The table holds calculated effective hole mass and maximum zone-centre phonon frequency without LO shift of 17 crystals of four elements. Method: r2SCAN+D3(BJ). Program: unnamed code.

| crystal | hole mass (mₑ) | max. phonon at Γ, no LO shift (cm⁻¹) |
|---|---|---|
| AlGaInAs3 (Imm2) | 0.156 | 370 |
| YSc2InN4 (I-4m2) | 0.426 | 529 |
| YSc2GaN4 (I4/mmm) | 0.428 | 542 |
| WMoTe2Se2 (P-6m2) | 0.625 | 342 |
| KHf2BiO6 (C2/m) | 0.723 | 777 |
| Zn2AlCuS4 (I-42m) | 0.762 | 444 |
| GaInSeS2 (Cmc2_1) | 0.839 | 387 |
| WMoSe3S (Pmn2_1) | 0.858 | 405 |
| CuAg2PS4 (I-4) | 0.872 | 490 |
| ZnAg2SiS4 (Pmn2_1) | 1.006 | 536 |
| ScPSe2S2 (C2) | 1.226 | 571 |
| LuYIn2O6 (Imm2) | 1.307 | 665 |
| La2MgSiO6 (R-3) | 1.784 | 785 |
| H4C9N2O (C2/m) | 1.926 | 3190 |
| H15C14SO (P-1) | 2.191 | 3193 |
| SrPtTeO6 (P312) | 3.097 | 682 |
| As2TeH4C (P2_1/c) | 3.759 | 2197 |

The effective hole mass is largest for As2TeH4C (3.759 mₑ) and smallest for AlGaInAs3 (0.156 mₑ). Crystals with a higher maximum zone-centre phonon frequency without LO shift mostly have a larger effective hole mass as well.

YSc2GaN4 does not follow this. Its maximum zone-centre phonon frequency without LO shift is higher than that of WMoSe3S, 542 cm⁻¹ against 405 cm⁻¹. Yet its effective hole mass is smaller: 0.428 mₑ against 0.858 mₑ. KHf2BiO6 and ZnAg2SiS4 form a further exception. KHf2BiO6 has the higher maximum zone-centre phonon frequency without LO shift (777 cm⁻¹, with 536 cm⁻¹ for ZnAg2SiS4). Its effective hole mass is nevertheless smaller (0.723 mₑ, with 1.006 mₑ for ZnAg2SiS4). The crystals that contain carbon number 3. Their effective hole mass is 2.625 mₑ on average, against 1.008 mₑ for the others.

Whether all these crystals can be made is not shown by this kind of calculation. Some are known only on paper.